## Log entry: formation energy, volume per atom and density of states near the Fermi level of crystals that contain platinum

This entry collects 20 crystals that contain platinum. For each one I list the formation energy, volume per atom and density of states near the Fermi level, calculated in VASP 6.6.1 at the PBEsol level.

```
crystal               formation energy (eV/atom)  volume per atom (Å³)  DOS within 0.2 eV of the Fermi level (states/eV per atom)
Mn2Co3Pt (Cmmm)                           0.0587                11.759                                                      1.425
Co2Ni3Pt3 (Pmmm)                         −0.0573                12.302                                                      1.392
Ni4PtGe (P-6m2)                          −0.1282                11.927                                                      1.319
Fe5Co2Ni2Pt (P4/mmm)                      0.0216                11.487                                                      1.126
MnCo2Pt5 (Cmmm)                          −0.1199                13.766                                                      1.043
Pt3Ru7 (Amm2)                             0.0355                13.816                                                      1.019
PtMo2 (R32)                              −0.1461                15.064                                                      0.838
Fe2Co3Pt3 (P4mm)                         −0.0965                12.520                                                      0.813
FePt (R-3m)                              −0.0959                13.524                                                      0.769
Fe3Co4Pt (Cmmm)                          −0.0207                11.483                                                      0.660
MnCu2PtS4 (I-42m)                        −0.2895                17.245                                                      0.615
Lu3CoPt2Bi3 (Imm2)                       −0.8227                22.724                                                      0.517
Ta3PtSi4 (Pm)                            −0.3833                15.089                                                      0.501
LuPtSn2 (P4/mmm)                         −0.6297                20.555                                                      0.470
TiPt3 (Cu3Au type)                       −0.8832                14.810                                                      0.424
NbNi2PtSi4 (Pm)                          −0.4636                13.956                                                      0.418
Pt2Si3 (P6_3/mmc)                        −0.5919                15.800                                                      0.289
NiPt2Si6 (Immm)                          −0.4741                14.975                                                      0.271
Ni3Pt3SiGe2 (Pm)                         −0.4653                13.306                                                      0.260
NiPtSiGe (Pmm2)                          −0.4108                13.684                                                      0.235
```

Crystals with a higher density of states near the Fermi level mostly have a higher formation energy as well, though not in every case. I note Lu3CoPt2Bi3 as an exception. Against NiPtSiGe, it has the higher density of states near the Fermi level (0.517 states/eV per atom against 0.235 states/eV per atom), while its formation energy is lower (−0.8227 eV/atom against −0.4108 eV/atom). Ni4PtGe and Fe3Co4Pt also go against the trend. Ni4PtGe has the higher density of states near the Fermi level of the two (1.319 states/eV per atom against 0.660 states/eV per atom), but its formation energy is lower than that of Fe3Co4Pt (−0.1282 eV/atom against −0.0207 eV/atom). Mean density of states near the Fermi level: 0.329 states/eV per atom over the 6 crystals that contain silicon, 0.888 states/eV per atom over all others.

These calculations don't tell me whether all of these crystals can actually be made. Some exist only on paper.